## Crystals that contain mercury: calculated effective hole mass and effective electron mass

The following table summarizes the effective hole mass and effective electron mass calculated for 14 crystals that contain mercury, where every calculation used PBEsol in VASP.

```
crystal       structure  hole mass (mₑ)  electron mass (mₑ)
HgSiH2O4             Pm             1.3                0.31
MnHgS2               Cm             1.1                0.15
MgAl4HgO8         F-43m             0.9                0.29
Hg6Si2O7           C2/m             0.7                0.44
HgPtS2             P3m1             0.5                0.29
Mg5HgS6            P3m1             0.5                0.23
Mg2BeCd2HgS6         Pm             0.5                0.19
MgZn3Hg2S6           Cm             0.4                0.14
Mg2HgS3            P3m1             0.4                0.15
MgCd2HgS4          P3m1             0.3                0.11
ZnCdHgS3           Imm2             0.2                0.08
GaIn3Hg2Se8          C2             0.2                0.08
Zn7HgTe8             Pm             0.2                0.07
Zn4HgTe5            R3m             0.1                0.05
```

The effective hole mass and the effective electron mass tend to increase together, so that crystals whose effective hole mass is larger mostly show a larger effective electron mass. Not all pairs follow the trend. For MnHgS2, the effective hole mass is larger than for HgPtS2 (1.1 mₑ against 0.5 mₑ), while the effective electron mass of MnHgS2 (0.15 mₑ) is smaller than that of HgPtS2 (0.29 mₑ).

Among the crystals in the table, Hg6Si2O7 has the largest effective electron mass (0.44 mₑ), whereas Zn4HgTe5 has the smallest (0.05 mₑ). A mean effective electron mass of 0.35 mₑ is found for the 3 crystals that contain oxygen, against 0.14 mₑ for the remaining crystals.